## Crystals of space group R3m, calculated lattice parameter c, maximum zone-centre phonon frequency without LO shift, volume per atom and minimum optical phonon frequency

The following table gives lattice parameter c, maximum zone-centre phonon frequency without LO shift, volume per atom and minimum optical phonon frequency for 7 crystals of space group R3m. These are calculated values, obtained with VASP 6.6.1 at the revPBE+D3(BJ) level.

\begin{tabular}{lrrrr}
\hline
crystal & c (Å) & max. phonon at Γ, no LO shift (cm⁻¹) & volume per atom (Å³) & min. optical phonon at Γ (cm⁻¹) \\
\hline
Al2TeSe & 24.5153 & 456.9 & 26.7 & 55.3 \\
AlCuSeS & 18.4013 & 537.2 & 19.4 & 48.5 \\
NaAlSeS & 21.9086 & 599.2 & 24.6 & 37.8 \\
In2TeSe & 25.1466 & 210.6 & 31.6 & 36.0 \\
ZnCdTeSe & 21.0134 & 213.3 & 28.0 & 33.6 \\
AlAgSeS & 19.7839 & 542.8 & 22.7 & 33.0 \\
ZnHgTeS & 20.5525 & 297.2 & 26.6 & 28.0 \\
\hline
\end{tabular}

The data suggest that the volume per atom is generally larger for crystals with a larger lattice parameter c. Compare Al2TeSe with ZnCdTeSe: lattice parameter c 24.5153 Å against 21.0134 Å, volume per atom 26.7 Å³ against 28.0 Å³. Here the larger lattice parameter c comes with a smaller volume per atom, contrary to the tendency.